Computed minimum direct gaps, crystals that contain tellurium

Entries: 10 crystals that contain tellurium. Columns: minimum direct gaps, as calculated with B3PW91 in PySCF 2.15.1. Structures were relaxed beforehand with PBEsol. The mean atomic mass is not a calculated result. It follows from the formula.

```
crystal,mean atomic mass (u),minimum direct gap (eV)
ZnTe (zinc blende),96,2.544
PbTe (rock salt),167,1.554
HgZnTe2 (P3m1),130,1.000
Zn2TeSe (P3m1),84,1.681
BaTe (rock salt),132,3.032
Cd3HgTe4 (P3m1),131,1.335
Cd4Te2SeS (Pm),102,1.233
Cu3TeS3Cl (R3m),56,1.951
CdTe (zinc blende),120,1.867
Cd2TeSe (P3m1),108,1.289
```

The minimum direct gap spans 1.000 eV (HgZnTe2) to 3.032 eV (BaTe). The minimum direct gap and the mean atomic mass show no clear relation in this table.